Crystals that contain vanadium, calculated volume per atom and maximum atomic spin moment

Entries: 10 crystals that contain vanadium. For each, volume per atom and maximum atomic spin moment as calculated with rev-vdW-DF2 (VASP).

| crystal | structure | volume per atom (Å³) | max. spin moment of an atom (μB) |
|---|---|---|---|
| VGe2SbTe5 | P3m1 | 27.76 | 2.1 |
| HfVCo2 | P4/mmm | 13.69 | 1.1 |
| V2Ge2O5 | P-3m1 | 11.97 | 1.1 |
| VReTe2S2 | P-6m2 | 21.32 | 0.8 |
| V2NiO6 | C2/m | 12.04 | 1.5 |
| VMoO5 | P4/n | 13.38 | 0.6 |
| HfVSe3S | P3m1 | 21.66 | 1.2 |
| VCuTeSe | Pmm2 | 22.20 | 0.3 |
| ZrVSe3S | P3m1 | 21.64 | 1.2 |
| VFeS2F2 | Pmm2 | 14.40 | 2.2 |

Checked volume per atom against maximum atomic spin moment: no clear connection in these data. Range of volume per atom: from 11.97 Å³ for V2Ge2O5 to 27.76 Å³ for VGe2SbTe5.